**Minimum optical phonon frequency and mean nearest-neighbour distance for crystals that contain yttrium**

The table below lists the minimum optical phonon frequency and mean nearest-neighbour distance of 13 crystals that contain yttrium. All values were calculated with PET-OMAD-S in UPET.

| crystal | structure | min. optical phonon at Γ (cm⁻¹) | mean nearest-neighbour distance (Å) |
|---|---|---|---|
| YAl6GaN8 | Pm | 88 | 1.911 |
| YAl4GaN6 | P3m1 | 43 | 1.926 |
| YAl2GaN4 | I4/mmm | -218 | 2.036 |
| YAlGaN3 | P3m1 | 101 | 2.158 |
| Y2ScAlN4 | Cmmm | -212 | 2.222 |
| YInSb2N4 | Pmm2 | -249 | 2.247 |
| Y4HfN5 | I4/m | 77 | 2.322 |
| YNi2 | cubic Laves | 127 | 2.643 |
| YPtSb | half-Heusler | 131 | 2.829 |
| Y3Mg3Ag2Hg | Amm2 | 49 | 2.893 |
| YAlInSb3 | I4mm | -46 | 2.906 |
| Y2GaSn2Bi | Amm2 | 35 | 3.009 |
| LuYTl6 | P4/mmm | 42 | 3.286 |

The highest minimum optical phonon frequency belongs to YPtSb (131 cm⁻¹), and the lowest to YInSb2N4 (-249 cm⁻¹). If you compare the mean nearest-neighbour distance with the minimum optical phonon frequency, no clear pattern shows up in this table. Phonon tables like this one list imaginary frequencies as negative values. Whenever one appears, the structure is not stable in this form.